Calculated formation energy and mean nearest-neighbour distance for crystals that contain tungsten

I ran r2SCAN calculations in VASP 6.6.1 for 8 crystals that contain tungsten. The table gives their formation energy and mean nearest-neighbour distance. The mean atomic mass was not calculated. It is read off from the formula of each crystal.

```json
[
  {"crystal": "VRu2WO8", "structure": "Cmmm", "formation energy (eV/atom)": -1.823, "mean atomic mass (u)": 47.08, "mean nearest-neighbour distance (Å)": 1.929},
  {"crystal": "Ta3WC4", "structure": "Pm-3m", "formation energy (eV/atom)": -0.477, "mean atomic mass (u)": 96.84, "mean nearest-neighbour distance (Å)": 2.221},
  {"crystal": "CuIrWMo", "structure": "Pmm2", "formation energy (eV/atom)": -0.016, "mean atomic mass (u)": 133.89, "mean nearest-neighbour distance (Å)": 2.691},
  {"crystal": "HfNbW4C6", "structure": "P3m1", "formation energy (eV/atom)": -0.127, "mean atomic mass (u)": 89.90, "mean nearest-neighbour distance (Å)": 2.190},
  {"crystal": "TiIrRuW", "structure": "P4mm", "formation energy (eV/atom)": -0.230, "mean atomic mass (u)": 131.25, "mean nearest-neighbour distance (Å)": 2.576},
  {"crystal": "ZrWC2", "structure": "P-6m2", "formation energy (eV/atom)": -0.487, "mean atomic mass (u)": 74.77, "mean nearest-neighbour distance (Å)": 2.247},
  {"crystal": "CrW3O12", "structure": "I4mm", "formation energy (eV/atom)": -2.022, "mean atomic mass (u)": 49.72, "mean nearest-neighbour distance (Å)": 1.779},
  {"crystal": "TiVW2N2", "structure": "C222_1", "formation energy (eV/atom)": -0.721, "mean atomic mass (u)": 82.42, "mean nearest-neighbour distance (Å)": 2.076}
]
```

For mean nearest-neighbour distance, CuIrWMo is at the top with 2.691 Å. CrW3O12 is at the bottom with 1.779 Å. Crystals with a higher formation energy mostly have a larger mean nearest-neighbour distance as well. It is a tendency, not a strict rule. HfNbW4C6 is one case that doesn't fit. Its formation energy of -0.127 eV/atom is higher than the -0.487 eV/atom of ZrWC2. Its mean nearest-neighbour distance of 2.190 Å is smaller than the 2.247 Å of ZrWC2.